## The minimum direct gaps of crystals of the CdI2 type

For 7 crystals of the CdI2 type, the following table gives the minimum direct gaps as calculated with HSE06 in PySCF. The atomic positions and cell shapes were relaxed in advance, using PBE+D3(BJ). Keep in mind that the mean atomic mass column is taken from the formula, not from the calculations.

| crystal | mean atomic mass (u) | minimum direct gap (eV) |
|---|---|---|
| CaBr2 | 66.6 | 5.73 |
| SnO2 | 50.2 | 2.96 |
| HfS2 | 80.9 | 2.76 |
| ZrS2 | 51.8 | 2.19 |
| HfSe2 | 112.1 | 2.16 |
| ZrSe2 | 83.1 | 1.62 |
| SnSe2 | 92.2 | 1.39 |

The minimum direct gap and the mean atomic mass mostly pull in opposite directions here: a larger minimum direct gap usually comes with a lower mean atomic mass. Not every crystal fits, though. CaBr2 has a larger minimum direct gap than SnO2 (5.73 eV against 2.96 eV), yet a higher mean atomic mass (66.6 u against 50.2 u). Compare ZrS2 with HfSe2: the minimum direct gap is almost equal, 2.19 eV against 2.16 eV, while the mean atomic mass is 51.8 u against 112.1 u.